Results for point defects in crystals that contain tellurium: defect formation energy and outward shift of the neighbours

For 9 point defects in crystals that contain tellurium, the table gives the defect formation energy and outward shift of the neighbours as calculated with PET-MAD-S 1.6+D3(BJ) in UPET.

| crystal | crystal structure | defect | defect formation energy (eV) | mean outward shift of neighbours (Å) |
|---|---|---|---|---|
| WMoTeSe3 | P3m1 | W vacancy, cell of 23 atoms | 2.56 | 0.0 |
| BiSb3Te3Se3 | R3m | Sb vacancy (site 1 of 3), cell of 29 atoms | 1.74 | 0.0 |
| ZnPbTeSe | R3m | Te-on-Pb antisite, cell of 28 atoms | 1.63 | -0.1 |
| Hg2TeSe | R3m | Te vacancy, cell of 27 atoms | 1.37 | -0.5 |
| ZnTe | Imm2 | Zn vacancy, −3% biaxial strain in the (110) plane, cell of 31 atoms | 1.31 | -0.2 |
| Sb4Te5S | P1 | Sb vacancy (site 1 of 4), cell of 29 atoms | 1.30 | 0.2 |
| Bi2Sb2Te3Se3 | – | Se-on-Sb antisite (3-fold site), sheet, cell of 20 atoms | 1.09 | 0.3 |
| Te | P3_221 | Te vacancy, +1.6% biaxial strain in the (0001) plane, cell of 26 atoms | 1.02 | -0.5 |
| MgGaInTe4 | I-4 | Ga-on-In antisite, cell of 35 atoms | 0.18 | -0.2 |

The defect formation energy ranges from 0.18 eV for the Ga-on-In antisite in MgGaInTe4 to 2.56 eV for the W vacancy in WMoTeSe3. The defect formation energy does not follow the outward shift of the neighbours in any recognisable way within this table. Averaged over the 5 crystals that contain selenium, the defect formation energy is 1.68 eV. Over the remaining crystals it is 0.95 eV.

Each defect is neutral, and its energy is stated for exchange of atoms with the pure elements.